The 11 films that contain sulfur in the table below are compared by their ionisation energy, electron affinity and band gap, which were computed with SIESTA 5.4.2 at the PBE level. All calculations were done on structures that had previously been relaxed with PBEsol.

```
crystal            crystal structure    film  ionisation energy (eV)  electron affinity (eV)  band gap (eV)
Lu2S3(0001)                     R-3c  12.0 Å                   7.053                   4.894            2.2
TiCdCu2S4(100)                 I-42m  10.9 Å                   6.277                   5.516            0.8
SnSO(001)                      P2_13  11.5 Å                   6.126                   5.117            1.0
GaInS3(11-20)                    R3c   6.4 Å                   6.048                   4.896            1.2
KNa2SbS4(001)                  I-42m   7.8 Å                   5.976                   3.535            2.4
Zn5TeSe2S2(11-20)                R3m   6.0 Å                   5.516                   3.096            2.4
MnSbS2Br(010)                   C2/m   3.8 Å                   5.368                   4.224            1.1
Cd5TeSe2S2(100)                I-4m2   4.3 Å                   5.364                   3.509            1.9
Zn5TeSe3S(010)                  Imm2   4.0 Å                   5.198                   2.762            2.4
MgHg2Te2S(100)                  Imm2   4.5 Å                   5.164                   3.720            1.4
Al6SeC3S2(10-10)                P31m   5.2 Å                   4.324                   3.528            0.8
```

The two ends of the range of ionisation energy are Lu2S3(0001), with the highest ionisation energy of 7.053 eV, and Al6SeC3S2(10-10), with the lowest ionisation energy of 4.324 eV. Crystals with a larger electron affinity tend to have a higher ionisation energy as well, although this is a general tendency and not a strict rule.

MgHg2Te2S(100) does not follow this trend, however: its electron affinity is larger than that of Zn5TeSe2S2(11-20) (3.720 eV against 3.096 eV), yet its ionisation energy, 5.164 eV, is lower than the 5.516 eV of Zn5TeSe2S2(11-20). The crystals KNa2SbS4(001) and Al6SeC3S2(10-10) show that a similar electron affinity does not mean a similar ionisation energy, since their electron affinity values are 3.535 eV and 3.528 eV but their ionisation energy values are 5.976 eV and 4.324 eV.